# Computed surface energy and mean nearest-neighbour distance for films with (11-20) faces

For 11 films with (11-20) faces I computed the surface energy and mean nearest-neighbour distance with PET-MAD-S 1.6. The calculations were carried out in UPET, and the table summarizes the results.

```
crystal           crystal structure    film  surface energy (J/m²)  mean nearest-neighbour distance (Å)
MgZnHgTe3(11-20)               P3m1   9.0 Å                    0.3                                2.692
AlGa2BAs4(11-20)               P3m1   9.6 Å                    0.5                                2.287
ScInN2(11-20)                  R-3m   4.9 Å                    2.5                                2.184
Zr2TaSiC4(11-20)               P3m1   6.8 Å                    1.8                                1.989
Zr2SnC(11-20)              P6_3/mmc   6.8 Å                    2.1                                2.407
Hg2TeSe(11-20)                  R3m  11.2 Å                    0.2                                2.686
Hf3N2(11-20)                   R-3m   9.7 Å                    2.6                                2.183
Sn2SeS(11-20)                  R-3m   8.4 Å                    0.1                                2.670
TaWC(11-20)                    P3m1   6.1 Å                    3.8                                2.093
Zn2SeS(11-20)                   R3m   3.9 Å                    0.4                                2.283
Ag2F(11-20)               CdI2 type   6.1 Å                    0.8                                2.424
```

As a rule, though not without exception, a crystal with a larger mean nearest-neighbour distance has a lower surface energy here. An exception is MgZnHgTe3(11-20): its mean nearest-neighbour distance of 2.692 Å is larger than that of Sn2SeS(11-20) (2.670 Å), but its surface energy is higher, 0.3 J/m² compared with 0.1 J/m². A further exception is found for ScInN2(11-20) and Zr2TaSiC4(11-20): ScInN2(11-20) has the larger mean nearest-neighbour distance (2.184 Å against 1.989 Å), yet its surface energy of 2.5 J/m² is higher than the 1.8 J/m² of Zr2TaSiC4(11-20). At 3.8 J/m², the surface energy of TaWC(11-20) is the highest in the table. The lowest surface energy, 0.1 J/m², belongs to Sn2SeS(11-20).